For 9 crystals of space group P-3m1, we calculate the minimum direct gaps with TPSS, running the calculations in VASP 6.6.1, and collect the results in the table below. A prior relaxation with PBE fixes the crystal structures used here. The mean atomic mass is simple arithmetic on the formula, not an output of the calculations.

```
crystal     mean atomic mass (u)  minimum direct gap (eV)
Sn2PbTe2Se                129.80                    0.172
Ge2SnTe3                  107.80                    0.352
Y2InN3                     55.78                    2.022
Sc2InN3                    41.13                    2.173
ScAl3O6                    22.19                    4.201
ScAlN2                     24.99                    1.413
ScGa3O6                    35.01                    2.259
LuYAl2O6                   41.38                    3.994
ScIn3O6                    48.54                    1.313
```

The table shows an opposing tendency: a higher mean atomic mass usually goes with a smaller minimum direct gap. The trend does not hold for LuYAl2O6 and ScAlN2. The mean atomic mass of LuYAl2O6 (41.38 u) exceeds that of ScAlN2 (24.99 u), while the minimum direct gap of LuYAl2O6 (3.994 eV) is larger than the 1.413 eV of ScAlN2.